## Table of minimum direct gap, shear modulus, bulk modulus and volume per atom for crystals of two elements

The table lists the minimum direct gap, shear modulus, bulk modulus and volume per atom of 11 crystals of two elements. All values were calculated with r2SCAN+D3(BJ) in VASP 6.6.1.

```
crystal    structure  minimum direct gap (eV)  shear modulus (GPa)  bulk modulus (GPa)  volume per atom (Å³)
SnI4           P-43m                      1.3                    4                5.25                46.633
PBr3            P6_3                      3.4                    4                7.51                33.364
AlSb     zinc blende                      2.1                   33               57.80                29.135
CuI         wurtzite                      1.8                   15               47.58                26.667
MgBr2      CdI2 type                      5.2                   13               21.41                26.314
AuCl        P4_2/ncm                      2.2                    7               20.40                24.448
ZrSe2         P2_1/c                      1.0                   35               60.62                23.224
BeCl2           Ibam                      7.3                    8               13.73                21.610
AlP             Pa-3                      1.5                   59               90.52                18.581
SiO2       CdI2 type                      7.5                   67              103.47                 9.307
HO          P4_12_12                      5.1                   19               27.15                 7.236
```

Crystals with a higher shear modulus mostly have a higher bulk modulus as well. An exception appears with BeCl2 and AuCl. With 8 GPa, BeCl2 has the higher shear modulus, while AuCl has 7 GPa. The bulk modulus of BeCl2, 13.73 GPa, is lower than the 20.40 GPa of AuCl. No crystal in the table exceeds the bulk modulus of SiO2, which is 103.47 GPa. None falls below that of SnI4, which is 5.25 GPa.